Listed here are 11 films with (111) faces together with their density of states near the Fermi level, surface energy and maximum atomic spin moment, each obtained from a PBEsol calculation in FLEUR.

```
crystal        crystal structure    film  DOS within 0.2 eV of the Fermi level (states/eV per atom)  surface energy (J/m²)  max. spin moment of an atom (μB)
Ni(111)                      fcc  10.0 Å                                                      1.734                   2.31                              0.69
Co3Pt(111)            Cu3Au type   6.2 Å                                                      1.270                   2.25                              1.86
MnNi3(111)            Cu3Au type   8.1 Å                                                      1.233                   2.45                              3.46
Fe3Pd(111)            Cu3Au type   8.5 Å                                                      1.157                   2.19                              2.79
Fe(111)                      bcc   9.7 Å                                                      1.138                   3.25                              2.75
TiCo3(111)            Cu3Au type   8.2 Å                                                      1.077                   2.63                              1.29
AlNi3(111)            Cu3Au type   8.1 Å                                                      1.034                   2.21                              0.27
FeNi3(111)            Cu3Au type   8.1 Å                                                      0.827                   2.39                              2.90
Co(111)                      fcc   8.0 Å                                                      0.764                   2.46                              1.74
La2MnGa6(111)              Fm-3m   5.1 Å                                                      0.705                   1.26                              2.34
GdPd3(111)            Cu3Au type   4.7 Å                                                      0.482                   1.47                              6.94
```

For the crystals listed, the maximum atomic spin moment and the density of states near the Fermi level appear to be unrelated in any clear way. Among these crystals, GdPd3(111) has the largest maximum atomic spin moment, at 6.94 μB, and AlNi3(111) the smallest, at 0.27 μB.